We calculated the ionisation energy, electron affinity and band gap of 10 sheets that contain hafnium with PBE in GPAW 26.7.0. The table reports the results. A separate relaxation with PBEsol supplied the crystal structures.

<table>
<tr><th>crystal</th><th>ionisation energy (eV)</th><th>electron affinity (eV)</th><th>band gap (eV)</th></tr>
<tr><td>ZrHfP2ICl</td><td>5.6</td><td>4.446</td><td>1.113</td></tr>
<tr><td>ZrHfS4</td><td>6.3</td><td>5.251</td><td>1.095</td></tr>
<tr><td>Zr2HfS6</td><td>6.3</td><td>5.323</td><td>1.003</td></tr>
<tr><td>ZrHf2Se2S4</td><td>5.9</td><td>5.101</td><td>0.766</td></tr>
<tr><td>Hf2SeS3</td><td>5.9</td><td>5.148</td><td>0.737</td></tr>
<tr><td>HfSn3Se2S6</td><td>6.4</td><td>5.765</td><td>0.604</td></tr>
<tr><td>Hf3TeSe2S3</td><td>5.5</td><td>4.996</td><td>0.508</td></tr>
<tr><td>Hf6Te5SeS6</td><td>5.2</td><td>4.900</td><td>0.273</td></tr>
<tr><td>HfTeS</td><td>5.1</td><td>4.844</td><td>0.217</td></tr>
<tr><td>Hf2TiSe6</td><td>5.2</td><td>5.173</td><td>0.000</td></tr>
</table>

The ionisation energy broadly follows the electron affinity. The tendency does not hold for Hf2TiSe6 and ZrHfP2ICl. Although the electron affinity is larger for Hf2TiSe6, at 5.173 eV compared with 4.446 eV, its ionisation energy of 5.2 eV is lower than the 5.6 eV of ZrHfP2ICl.